The following data cover 9 point defects in crystals that contain oxygen. Their maximum atomic spin moment and gap between filled and empty levels were calculated with HSE06, using the unnamed code.

```
crystal,crystal structure,defect,max. spin moment of an atom (μB),gap between filled and empty levels (eV)
SrTiO3,I4/mcm,"Ba-doped, cell of 40 atoms",0.3,0.508
CdSnO3,R3c,"F interstitial, cell of 41 atoms",0.7,1.795
TaBiO4,P-1,"Hf-doped, cell of 24 atoms",0.2,0.831
ZrO2,P2_1/c,6.25% Ru,1.3,2.331
SrO2,Cmcm,"Sc-doped, cell of 48 atoms",0.8,2.518
In2Si2O7,C2/m,"B-doped, cell of 44 atoms",0.7,2.435
MoO3,P2_1/c,"P-doped, cell of 32 atoms",0.6,1.726
SiO2,rutile,"V-doped, cell of 48 atoms",0.9,3.291
Al4CO4,Cmc2_1,6.25% Pb,0.3,1.557
```

The gaps between filled and empty levels and maximum atomic spin moments broadly rise together: crystals with a larger gap between filled and empty levels mostly show a larger maximum atomic spin moment. The tendency does not hold for Sc-doped SrO2 and ZrO2 with 6.25% Ru. Here the crystal with the larger gap between filled and empty levels, Sc-doped SrO2 (2.518 eV against 2.331 eV), has the smaller maximum atomic spin moment (0.8 μB against 1.3 μB). Of the crystals listed, ZrO2 with 6.25% Ru has the largest maximum atomic spin moment (1.3 μB) and Hf-doped TaBiO4 the smallest maximum atomic spin moment (0.2 μB).